**Mean nearest-neighbour distance, elastic constant C13 and longitudinal speed of sound of crystals of space group I-4m2**

The table below lists the mean nearest-neighbour distance, elastic constant C13 and longitudinal speed of sound of 11 crystals of space group I-4m2, calculated with PET-OMat-S in UPET.

\begin{tabular}{lrrr}
\hline
crystal & mean nearest-neighbour distance (Å) & C13 (GPa) & longitudinal speed of sound (km/s) \\
\hline
Hg5SeS4 & 2.612 & 41.2 & 3.088 \\
ZnCd2Te3 & 2.781 & 30.6 & 3.233 \\
In2TlP3 & 2.594 & 42.0 & 4.106 \\
Al2AgAsSe2 & 2.492 & 44.6 & 4.430 \\
Ga5SbAs2P2 & 2.470 & 42.1 & 4.845 \\
CeFeCoP2 & 2.375 & 92.7 & 5.131 \\
CoNiCu2 & 2.515 & 146.6 & 5.381 \\
Al2BAsP2 & 2.245 & 65.6 & 7.309 \\
Sc5Al2InN8 & 2.013 & 120.2 & 7.534 \\
ZrSi2C3 & 1.964 & 121.5 & 7.899 \\
ScAl2N3 & 1.955 & 134.2 & 9.098 \\
\hline
\end{tabular}

In most cases, a crystal with a higher longitudinal speed of sound has a smaller mean nearest-neighbour distance, though this should be read as a tendency rather than a strict rule. Looking closely, CoNiCu2 and Ga5SbAs2P2 do not fit the pattern. The longitudinal speed of sound is 5.381 km/s for CoNiCu2 and 4.845 km/s for Ga5SbAs2P2, while the mean nearest-neighbour distance is 2.515 Å for CoNiCu2 and 2.470 Å for Ga5SbAs2P2, so the mean nearest-neighbour distance of CoNiCu2 is larger.